For 6 films that contain cobalt, the maximum atomic spin moment and density of states near the Fermi level listed here were calculated with LDA, using SIESTA. Structural relaxation preceded these calculations and was done with PBE.

| crystal | crystal structure | film | max. spin moment of an atom (μB) | DOS within 0.2 eV of the Fermi level (states/eV per atom) |
|---|---|---|---|---|
| FeCoNi2B2(110) | Fmm2 | 3.6 Å | 2.640 | 0.89 |
| Fe2CoNi(100) | Imm2 | 6.2 Å | 3.026 | 1.03 |
| Al2CoNi(110) | P4/mmm | 8.2 Å | 0.009 | 0.60 |
| Co3Ir2(001) | Immm | 6.5 Å | 1.569 | 1.80 |
| Al6CoIr5(010) | Cmmm | 19.1 Å | 0.000 | 0.30 |
| CoPtSi2(010) | – | 7 Å, Co at the surface | 0.004 | 0.63 |

The maximum atomic spin moment ranges from 0.000 μB for Al6CoIr5(010) to 3.026 μB for Fe2CoNi(100). Crystals with a larger maximum atomic spin moment mostly have a higher density of states near the Fermi level as well. For FeCoNi2B2(110), the maximum atomic spin moment of 2.640 μB exceeds the 1.569 μB of Co3Ir2(001), yet its density of states near the Fermi level is lower, 0.89 states/eV per atom against 1.80 states/eV per atom, contrary to the trend. Splitting the table, the 3 crystals that contain nickel average 1.892 μB in maximum atomic spin moment, and the rest 0.524 μB.